Listed here are 9 crystals of space group P-4m2 together with their band gap, volume per atom and density. The calculations used PBE as implemented in the unnamed code.

```
crystal   band gap (eV)  volume per atom (Å³)  density (g/cm³)
Cd3Te5             0.00                  38.2              5.3
Na5ZrO2            0.00                  24.4              2.0
Mg5NiTe6           0.00                  32.4              4.0
SiGe7              0.00                  23.4              4.8
Al5InSb6           0.88                  31.1              4.4
ZnCd5S6            1.12                  25.0              4.5
HfSnO4             1.78                  11.7              8.5
Al3InN4            1.94                  11.8              4.4
ZrTi3O8            2.10                  12.4              4.1
```

On the whole, volume per atom runs against band gap: where the band gap is larger, the volume per atom tends to be smaller. The trend does not hold for Al5InSb6 and SiGe7. Although the band gap of Al5InSb6 is larger (0.88 eV versus 0.00 eV), its volume per atom is larger (31.1 Å³ versus 23.4 Å³). The tendency also fails for ZrTi3O8 and HfSnO4. Although ZrTi3O8 has the larger band gap of the two (2.10 eV versus 1.78 eV), its volume per atom is larger: 12.4 Å³ against 11.7 Å³.

As is usual for PBE, the calculated band gaps are likely smaller than measured ones.